Each row is one of 14 point defects in crystals that contain aluminium, with its change in volume per atom and distance to the site's neighbours as calculated with LDA in CP2K.

```json
[
  {"crystal": "AlIn3As2P2", "crystal structure": "Pmm2", "defect": "N-doped, cell of 32 atoms", "change in volume (%)": -2.913, "mean distance to neighbours (Å)": 2.206},
  {"crystal": "AlIn2SbP2", "crystal structure": "Imm2", "defect": "Si-doped, cell of 30 atoms", "change in volume (%)": -1.753, "mean distance to neighbours (Å)": 2.483},
  {"crystal": "AlGa3P4", "crystal structure": "P-42m", "defect": "16.7% Si, +2.4% biaxial strain in the (001) plane", "change in volume (%)": -1.651, "mean distance to neighbours (Å)": 2.316},
  {"crystal": "Al10CoMo", "crystal structure": "R-3", "defect": "10% Zn", "change in volume (%)": -1.241, "mean distance to neighbours (Å)": 2.696},
  {"crystal": "AlIn2SbAs2", "crystal structure": "P3m1", "defect": "25% Cd", "change in volume (%)": -1.158, "mean distance to neighbours (Å)": 2.636},
  {"crystal": "Al2TeSe", "crystal structure": "P3m1", "defect": "I-doped, cell of 32 atoms", "change in volume (%)": -0.135, "mean distance to neighbours (Å)": 2.852},
  {"crystal": "AlInP2", "crystal structure": "R3m", "defect": "Sn-doped, cell of 28 atoms", "change in volume (%)": -0.133, "mean distance to neighbours (Å)": 2.499},
  {"crystal": "Ti4AlN3", "crystal structure": "P6_3/mmc", "defect": "4.17% C", "change in volume (%)": 0.119, "mean distance to neighbours (Å)": 2.097},
  {"crystal": "AlAgSeS", "crystal structure": "R3m", "defect": "As-doped, +3% biaxial strain in the (0001) plane, cell of 28 atoms", "change in volume (%)": 0.340, "mean distance to neighbours (Å)": 2.520},
  {"crystal": "CaAl2", "crystal structure": "cubic Laves", "defect": "Cd-doped, cell of 48 atoms", "change in volume (%)": 0.412, "mean distance to neighbours (Å)": 2.811},
  {"crystal": "Al6SbAs4P", "crystal structure": "C222", "defect": "6.25% Te", "change in volume (%)": 0.826, "mean distance to neighbours (Å)": 2.669},
  {"crystal": "AlGaPN", "crystal structure": "P3m1", "defect": "Sn-doped, +2% biaxial strain in the (0001) plane, cell of 36 atoms", "change in volume (%)": 1.054, "mean distance to neighbours (Å)": 2.099},
  {"crystal": "Al5GaSb2P4", "crystal structure": "Cm", "defect": "20% Mg", "change in volume (%)": 1.146, "mean distance to neighbours (Å)": 2.637},
  {"crystal": "Al8P3N5", "crystal structure": "P3m1", "defect": "4.17% Pb", "change in volume (%)": 1.570, "mean distance to neighbours (Å)": 2.532}
]
```

As for change in volume per atom and distance to the site's neighbours, I can't see a clear link between them in these numbers. Of all the crystals here, I-doped Al2TeSe gives the largest distance to the site's neighbours, 2.852 Å, and Ti4AlN3 with 4.17% C the smallest distance to the site's neighbours, 2.097 Å.